Using the unnamed code at the PBEsol level, we obtain the distance to the site's neighbours, maximum atomic spin moment and maximum gap near the Fermi level of 16 phosphorus-doped crystals, listed in the table.

| crystal | crystal structure | defect | mean distance to neighbours (Å) | max. spin moment of an atom (μB) | max. gap near the Fermi level (eV) |
|---|---|---|---|---|---|
| ZnGeO3 | R3c | P-doped, cell of 40 atoms | 2.203 | 0.3 | 0.43 |
| CdHClO | P6_3mc | P-doped, cell of 32 atoms | 1.416 | 0.1 | 1.45 |
| SnO2 | I4_1/amd | P-doped, cell of 30 atoms | 2.443 | 0.4 | 0.40 |
| MgS | P6_3mc | P-doped, cell of 48 atoms | 2.524 | 0.4 | 2.43 |
| Ba3MoO6 | C2/m | P-doped, cell of 30 atoms | 2.564 | 0.5 | 0.68 |
| AlGaO3 | Cc | P-doped, cell of 40 atoms | 2.279 | 0.3 | 1.48 |
| KAuS | Cmcm | P-doped, cell of 24 atoms | 2.286 | 0.3 | 1.32 |
| ThHfSi2O8 | I-4m2 | P-doped, cell of 36 atoms | 2.113 | 0.3 | 1.78 |
| MgO | rock salt | P-doped, cell of 32 atoms | 2.337 | 0.3 | 2.91 |
| BeO | wurtzite | P-doped, cell of 72 atoms | 1.976 | 0.3 | 4.33 |
| Y2O3 | P-3m1 | P-doped, cell of 45 atoms | 2.702 | 0.5 | 2.48 |
| LaCO | C2/m | P-doped, cell of 24 atoms | 1.624 | 0.2 | 1.42 |
| MgAl2O4 | spinel | P-doped, cell of 56 atoms | 2.335 | 0.4 | 2.69 |
| ZnO | P4_2/mnm | P-doped, +3% biaxial strain in the (001) plane, cell of 32 atoms | 2.254 | 0.2 | 0.24 |
| LiNbO3 | R3c | P-doped, cell of 40 atoms | 2.424 | 0.4 | 1.09 |
| InCuO2 | R-3m | P-doped, cell of 28 atoms | 2.023 | 0.1 | 0.51 |

The distance to the site's neighbours and the maximum atomic spin moment tend to move together: where the distance to the site's neighbours is larger, the maximum atomic spin moment is usually larger too. A case that does not fit is the comparison of P-doped ZnO (distance to the site's neighbours 2.254 Å, maximum atomic spin moment 0.2 μB) with P-doped BeO (distance to the site's neighbours 1.976 Å, maximum atomic spin moment 0.3 μB), where the larger distance to the site's neighbours is accompanied by a smaller maximum atomic spin moment. P-doped InCuO2 and P-doped LaCO also depart from the tendency. P-doped InCuO2 has the larger distance to the site's neighbours of the two, at 2.023 Å against 1.624 Å, yet its maximum atomic spin moment of 0.1 μB is smaller than the 0.2 μB of P-doped LaCO.